Table of elastic constant C44, formation energy and Young's modulus for crystals of three elements

This table gives the elastic constant C44, formation energy and Young's modulus of 8 crystals of three elements. The values are results of calculations with SevenNet-l3i5 in SevenNet.

| crystal | structure | C44 (GPa) | formation energy (eV/atom) | Young's modulus (GPa) |
|---|---|---|---|---|
| Cu6PdSn | P4/mmm | 50 | −0.03 | 97.2 |
| FeCo6Pt | P4/mmm | 131 | −0.05 | 220.2 |
| MgGa6Co6 | P6/mmm | 42 | −0.27 | 140.3 |
| VNiSi | half-Heusler | 59 | −0.36 | 142.5 |
| ZrCrN2 | P-3m1 | 61 | −0.71 | 204.5 |
| ZrVN2 | P-3m1 | 89 | −1.11 | 271.0 |
| Ce2AuO4 | I4/mmm | 4 | −2.38 | 83.1 |
| Lu3GaO6 | R3 | 65 | −3.16 | 172.1 |

The table gives no sign of a clear link between the Young's modulus and the formation energy. At the top of the range lies Cu6PdSn, with a formation energy of −0.03 eV/atom. At the bottom lies Lu3GaO6, with −3.16 eV/atom.